### Calculated lattice parameter a and density for crystals of space group Fd-3m that contain oxygen

The following table gives the lattice parameter a and density for 20 crystals of space group Fd-3m that contain oxygen. The values are results of SevenNet-0 calculations run in SevenNet.

```
crystal   a (Å)  density (g/cm³)
SiO2       7.46            1.924
GeO2       7.99            2.725
CuO2       8.24            4.533
Cu3O4      8.32            5.870
TiO2       8.41            1.786
Fe3O4      8.56            4.901
Pb2P2O7   10.08            7.631
Y2Ti2O7   10.19            4.843
Ti2Sb2O7  10.26            5.556
Lu2Hf2O7  10.39            9.702
NaTe2O6   10.43            4.381
Lu2Zr2O7  10.46            7.480
KTe2O6    10.49            4.498
CsW2O6    10.51            6.818
Ca2Ta2O7  10.53            6.295
Hf2Sb2O7  10.62            7.906
Sn2Sb2O7  10.62            6.570
Ta2Sn2O7  10.74            7.627
Y2Pb2O7   10.81            7.408
Pb2Sb2O7  10.85            7.999
```

The data suggest that lattice parameter a and density are linked, in the sense that a higher density is mostly found together with a larger lattice parameter a. A counterexample is provided by Sn2Sb2O7 and Lu2Hf2O7. The former has the larger lattice parameter a, 10.62 Å as opposed to 10.39 Å, but the lower density, 6.570 g/cm³ as opposed to 9.702 g/cm³. For the rest of the table the mean density is 5.495 g/cm³, whereas for the 3 crystals that contain lead it is 7.679 g/cm³. Although the lattice parameter a of Lu2Hf2O7 (10.39 Å) is close to that of KTe2O6 (10.49 Å), the two differ clearly in density, with 9.702 g/cm³ against 4.498 g/cm³.